### Calculated band gap, mean nearest-neighbour distance and density: crystals of space group P-6m2 that contain sulfur

In VASP 6.6.1, we ran LDA calculations on 6 crystals of space group P-6m2 that contain sulfur. The table holds the resulting band gap, mean nearest-neighbour distance and density. You do not need a calculation for the mean atomic mass: it is determined by the formula alone.

| crystal | mean atomic mass (u) | band gap (eV) | mean nearest-neighbour distance (Å) | density (g/cm³) |
|---|---|---|---|---|
| NaNbSeS | 57 | 0.54 | 2.590 | 5.19 |
| NaTaSeS | 79 | 0.51 | 2.588 | 7.24 |
| ZrHfS4 | 66 | 0.00 | 2.542 | 5.32 |
| NaVSeS | 46 | 0.23 | 2.496 | 4.60 |
| TiSeS | 53 | 0.00 | 2.470 | 4.61 |
| TiWSe2S2 | 76 | 0.00 | 2.456 | 6.72 |

The series NaVSeS 0.23 eV, NaNbSeS 0.54 eV, NaTaSeS 0.51 eV replaces one element by the next one down its group, yet the band gap goes up at some steps and down at others. As a tendency, a crystal with a larger mean nearest-neighbour distance also has a larger band gap. ZrHfS4 and NaVSeS go against this tendency. The mean nearest-neighbour distance is 2.542 Å for ZrHfS4 and 2.496 Å for NaVSeS, so it is larger for ZrHfS4, but the band gap of ZrHfS4 is smaller: 0.00 eV compared with 0.23 eV. The 3 crystals that contain sodium have a mean band gap of 0.43 eV, the others one of 0.00 eV.

Band gaps calculated with LDA are usually smaller than measured ones. Measured volumes are usually slightly larger than those from LDA, and measured densities are correspondingly slightly lower. These calculations cannot decide whether each crystal can be made in practice, and a few of them exist only on paper.